The table below lists the shear modulus, Poisson's ratio, minimum optical phonon frequency and volume per atom of 10 crystals that contain chlorine. All values were calculated with SevenNet-l3i5+D3(BJ) in SevenNet 0.13.0.

| crystal | structure | shear modulus (GPa) | Poisson's ratio | min. optical phonon at Γ (cm⁻¹) | volume per atom (Å³) |
|---|---|---|---|---|---|
| Se3Cl2 | P2_1/c | 6.3 | 0.3080 | 24.50 | 24.8 |
| CdGeCl6 | R3 | 6.8 | 0.2888 | 48.16 | 25.1 |
| Rb3Cr2Cl9 | P6_3/mmc | 7.2 | 0.2967 | 23.34 | 26.6 |
| Cs3MgCl5 | I4/mcm | 7.4 | 0.2648 | 28.12 | 34.7 |
| S3Cl2 | P2_1/c | 7.9 | 0.2735 | 41.53 | 22.9 |
| Bi2PICl2 | Pmn2_1 | 8.4 | 0.3348 | 26.43 | 30.7 |
| Mg3Bi2S2Cl8 | C2/m | 10.6 | 0.3465 | -64.93 | 24.6 |
| Na5Cl4F | I4/mmm | 12.4 | 0.2969 | -109.33 | 21.9 |
| LiBiSCl2 | Cmcm | 17.2 | 0.2752 | 34.30 | 21.3 |
| AlCuNCl | P3m1 | 46.8 | 0.3376 | 77.66 | 13.7 |

In this table, a higher shear modulus mostly comes with a smaller volume per atom. We should read this as a tendency, since not every pair of crystals follows it. We can see an exception when we compare Cs3MgCl5 with Se3Cl2. Cs3MgCl5 has the higher shear modulus (7.4 GPa against 6.3 GPa), and yet its volume per atom of 34.7 Å³ is larger than the 24.8 Å³ of Se3Cl2. The shear modulus spans a range from 6.3 GPa for Se3Cl2 up to 46.8 GPa for AlCuNCl. These are the lowest and highest values in the table. In this table, a negative phonon frequency is how an imaginary frequency is written. An imaginary frequency tells us that the structure is not stable in this form. It is worth keeping in mind that these calculations do not show whether every crystal here can be made. Some are known only on paper.